**Crystals that contain gallium: calculated band gaps**

The table below lists the band gaps of 11 crystals that contain gallium, as calculated with LDA in GPAW 26.7.0. These calculations start from structures relaxed in a preceding step with PBEsol. While the other values are calculated, the mean atomic mass is simply obtained from the chemical formula.

```json
[
  {"crystal": "Al5GaP6", "structure": "P3m1", "band gap (eV)": 1.583, "mean atomic mass (u)": 32.5},
  {"crystal": "Al5GaP6", "structure": "Cm", "band gap (eV)": 1.457, "mean atomic mass (u)": 32.5},
  {"crystal": "GaN", "structure": "R-3m", "band gap (eV)": 0.835, "mean atomic mass (u)": 41.9},
  {"crystal": "Y6AlGaCd2S14", "structure": "P3", "band gap (eV)": 2.029, "mean atomic mass (u)": 54.3},
  {"crystal": "ScGa2Ni2", "structure": "I4/mmm", "band gap (eV)": 0.000, "mean atomic mass (u)": 60.4},
  {"crystal": "AlGaIn2Se6", "structure": "Cm", "band gap (eV)": 0.525, "mean atomic mass (u)": 80.0},
  {"crystal": "GaIn2As2P", "structure": "Imm2", "band gap (eV)": 0.000, "mean atomic mass (u)": 80.0},
  {"crystal": "GaSb2As2P", "structure": "Imm2", "band gap (eV)": 0.000, "mean atomic mass (u)": 82.3},
  {"crystal": "AlGaIn2Sn8P4", "structure": "P-6m2", "band gap (eV)": 0.000, "mean atomic mass (u)": 87.5},
  {"crystal": "Ga6Sb5As", "structure": "Cm", "band gap (eV)": 0.000, "mean atomic mass (u)": 91.8},
  {"crystal": "GaTlSe2", "structure": "I4/mcm", "band gap (eV)": 0.176, "mean atomic mass (u)": 108.0}
]
```

Across the table, crystals with a larger band gap mostly have a lower mean atomic mass, although the link is not strict. One exception is GaTlSe2 compared with ScGa2Ni2. Although the band gap of GaTlSe2 is larger, at 0.176 eV against 0.000 eV, its mean atomic mass of 108.0 u is higher than the 60.4 u of ScGa2Ni2. The tendency is broken by Y6AlGaCd2S14 and Al5GaP6 (Cm) as well, since Y6AlGaCd2S14 has the larger band gap (2.029 eV against 1.457 eV) while its mean atomic mass, 54.3 u, is higher than the 32.5 u of Al5GaP6 (Cm). For the 5 entries that contain aluminium, the band gap averages 1.119 eV, compared with 0.168 eV for all other entries.